# Table of density, volume per atom and formation energy for crystals of space group Imm2 that contain germanium

Values of density, volume per atom and formation energy are given for 8 crystals of space group Imm2 that contain germanium. They were obtained from MACE-MPA-0 calculations run in MACE. The mean atomic mass is fixed by the formula and does not depend on the calculations.

```
crystal,density (g/cm³),mean atomic mass (u),volume per atom (Å³),formation energy (eV/atom)
GeSn2Pb3,7.03,155,36.66,0.216
Si9Ge5,3.42,44,21.37,0.012
Ge3PbSe2S2,5.29,81,25.39,-0.277
Sc2GeTe3Se,5.17,89,28.65,-0.906
MgZn2CdGe2O8,5.54,39,11.57,-1.787
TiGe3O8,4.78,33,11.40,-1.962
Si3GeO8,4.64,24,8.49,-2.518
TiSi2GeO8,4.64,25,9.09,-2.588
```

Of the crystals listed, GeSn2Pb3 has the largest volume per atom (36.66 Å³) and Si3GeO8 the smallest (8.49 Å³). Ordered by mean atomic mass, the crystals fall in exactly the same sequence as when ordered by volume per atom. Crystals that contain oxygen (4 in the table) average 10.14 Å³ in volume per atom, against 28.02 Å³ for the others.